Calculated shear modulus, transverse speed of sound and isotopically pure lattice thermal conductivity at 300 K of crystals of space group I-4m2 that contain arsenic

Each row of the table is one of 12 crystals of space group I-4m2 that contain arsenic. The columns give the shear modulus, transverse speed of sound and isotopically pure lattice thermal conductivity at 300 K from PET-MAD-S 1.6 calculations. UPET was used for all of them.

```json
[
  {"crystal": "Ga2InBi2As", "shear modulus (GPa)": 23.36, "transverse speed of sound (km/s)": 1.86, "lattice thermal conductivity at 300 K, single isotopes (W/(m K))": 4.8},
  {"crystal": "GaIn2SbAs2", "shear modulus (GPa)": 27.08, "transverse speed of sound (km/s)": 2.21, "lattice thermal conductivity at 300 K, single isotopes (W/(m K))": 9.8},
  {"crystal": "Ga2InSb2As", "shear modulus (GPa)": 27.71, "transverse speed of sound (km/s)": 2.24, "lattice thermal conductivity at 300 K, single isotopes (W/(m K))": 11.1},
  {"crystal": "GaIn2As2P", "shear modulus (GPa)": 31.11, "transverse speed of sound (km/s)": 2.45, "lattice thermal conductivity at 300 K, single isotopes (W/(m K))": 22.5},
  {"crystal": "Al2GaSb2As", "shear modulus (GPa)": 32.24, "transverse speed of sound (km/s)": 2.67, "lattice thermal conductivity at 300 K, single isotopes (W/(m K))": 26.3},
  {"crystal": "Ga2InAsP2", "shear modulus (GPa)": 38.86, "transverse speed of sound (km/s)": 2.87, "lattice thermal conductivity at 300 K, single isotopes (W/(m K))": 30.6},
  {"crystal": "AlGa2As3", "shear modulus (GPa)": 40.09, "transverse speed of sound (km/s)": 2.91, "lattice thermal conductivity at 300 K, single isotopes (W/(m K))": 33.4},
  {"crystal": "Al3Sb2As", "shear modulus (GPa)": 31.93, "transverse speed of sound (km/s)": 2.81, "lattice thermal conductivity at 300 K, single isotopes (W/(m K))": 35.0},
  {"crystal": "Al2GaAs2P", "shear modulus (GPa)": 42.02, "transverse speed of sound (km/s)": 3.32, "lattice thermal conductivity at 300 K, single isotopes (W/(m K))": 36.0},
  {"crystal": "Al2GaAs3", "shear modulus (GPa)": 39.84, "transverse speed of sound (km/s)": 3.08, "lattice thermal conductivity at 300 K, single isotopes (W/(m K))": 41.5},
  {"crystal": "Al2GaAsP2", "shear modulus (GPa)": 45.46, "transverse speed of sound (km/s)": 3.66, "lattice thermal conductivity at 300 K, single isotopes (W/(m K))": 46.6},
  {"crystal": "Al3AsP2", "shear modulus (GPa)": 45.01, "transverse speed of sound (km/s)": 3.99, "lattice thermal conductivity at 300 K, single isotopes (W/(m K))": 56.5}
]
```

A higher shear modulus usually means a higher transverse speed of sound in this table. The link is a tendency, not an exact one. Compare Al2GaSb2As with Al3Sb2As. The shear modulus of Al2GaSb2As is higher, 32.24 GPa against 31.93 GPa. But the transverse speed of sound of Al2GaSb2As is lower, 2.67 km/s against 2.81 km/s. The range of the transverse speed of sound runs from 1.86 km/s for Ga2InBi2As to 3.99 km/s for Al3AsP2.